The density and volume per atom of crystals of four elements

Using LAMMPS 22 Jul 2025 with Stillinger-Weber, the density and volume per atom were calculated for 9 crystals of four elements, and the results are gathered in the table.

```
crystal	structure	density (g/cm³)	volume per atom (Å³)
Zn4CdSeS4	R3m	4.512	21.387
Zn3Cd2HgS6	Pm	5.071	22.210
ZnCdSeS	I2_12_12_1	5.061	23.691
ZnCdSeS	P-4m2	5.048	23.752
Zn6Te4SeS	P3	5.408	25.936
Cd12TeSe2S9	P31m	5.120	25.988
Cd3HgSe2S2	Pmm2	5.993	26.320
Cd4Hg2TeSe5	P3m1	6.619	28.712
CdHgTeSe	Pm	7.010	30.768
```

At one end of the range sits CdHgTeSe, with a density of 7.010 g/cm³. At the other end is Zn4CdSeS4, with 4.512 g/cm³. Looking down the table, the crystals with a higher density mostly show a larger volume per atom as well.

Still, there are departures from the trend, such as Zn3Cd2HgS6 and ZnCdSeS (P-4m2). Here Zn3Cd2HgS6 has the higher density, at 5.071 g/cm³ against 5.048 g/cm³, while its volume per atom is smaller, at 22.210 Å³ against 23.752 Å³. A useful relation throughout is that density equals mean atomic mass over volume per atom. Taking the mass in u and the volume in Å³, a factor of 1.6605 converts the result to g/cm³. Splitting the table helps here: the 5 crystals that contain zinc average 5.020 g/cm³ in density, the remaining ones 6.186 g/cm³.